For a first look at crystals that contain lead, the table shows the densities of states near the Fermi level of 12 of them, as calculated with LDA (VWN) in FLEUR MaX-R8.1. Before these calculations, the crystal structures had been relaxed with a different method, PBEsol. Unlike the other columns, the mean atomic mass is not calculated from the crystal structure but from the formula alone.

| crystal | mean atomic mass (u) | DOS within 0.2 eV of the Fermi level (states/eV per atom) |
|---|---|---|
| Ti3PbB (Pm-3m) | 72 | 0.8 |
| Ni3Pb2 (R-3m) | 118 | 0.7 |
| Ni3Pb2Se2 (R-3m) | 107 | 0.6 |
| SnPb (P2/c) | 163 | 0.6 |
| Lu2Pd2Pb (P4/mbm) | 154 | 0.5 |
| Mg3PbB (Pm-3m) | 58 | 0.5 |
| SnPb (R-3m) | 163 | 0.5 |
| BaPbO3 (R3m) | 79 | 0.4 |
| Pb3Se2S (P-3m1) | 135 | 0.3 |
| GePb (zinc blende) | 140 | 0.2 |
| ZnPbTeSe (R3m) | 120 | 0.1 |
| Li2PbBiN (P4mm) | 89 | 0.1 |

A similar mean atomic mass does not mean a similar density of states near the Fermi level: Ni3Pb2 and ZnPbTeSe have 118 u and 120 u, but 0.7 states/eV per atom and 0.1 states/eV per atom. In this table, the mean atomic mass and the density of states near the Fermi level are not related in any clear way.